For 7 antimony-doped crystals I calculated the distance to the site's neighbours, maximum atomic spin moment and gap between filled and empty levels with r2SCAN+D4, running the calculations in the unnamed code. The table lists the results.

| crystal | crystal structure | defect | mean distance to neighbours (Å) | max. spin moment of an atom (μB) | gap between filled and empty levels (eV) |
|---|---|---|---|---|---|
| Mg2Zn3S5 | R3m | Sb-doped, cell of 40 atoms | 2.70 | 0.23 | 0.00 |
| P2S7 | P-1 | Sb-doped, cell of 36 atoms | 2.50 | 0.31 | 1.13 |
| SiSe2 | Ibam | Sb-doped, cell of 48 atoms | 2.62 | 0.20 | 0.55 |
| Sr5TeSe4 | I4/m | Sb-doped, cell of 40 atoms | 3.29 | 0.52 | 0.43 |
| Ga2TeSe2 | I4_1md | Sb-doped, cell of 30 atoms | 2.63 | 0.37 | 0.77 |
| In2S3 | R-3c | Sb-doped, cell of 40 atoms | 2.83 | 0.32 | 0.35 |
| Ga2S3 | Cc | Sb-doped, cell of 40 atoms | 2.59 | 0.31 | 0.51 |

Crystals with a larger distance to the site's neighbours mostly have a smaller gap between filled and empty levels. Compare Sb-doped Sr5TeSe4 with Sb-doped Mg2Zn3S5. With 3.29 Å against 2.70 Å, Sb-doped Sr5TeSe4 has a larger distance to the site's neighbours, yet its gap between filled and empty levels of 0.43 eV is larger than the 0.00 eV of Sb-doped Mg2Zn3S5. The tendency likewise fails for Sb-doped Ga2TeSe2 against Sb-doped Ga2S3. The distance to the site's neighbours is larger for Sb-doped Ga2TeSe2 (2.63 Å) than for Sb-doped Ga2S3 (2.59 Å), while the gap between filled and empty levels is larger for Sb-doped Ga2TeSe2 (0.77 eV) than for Sb-doped Ga2S3 (0.51 eV).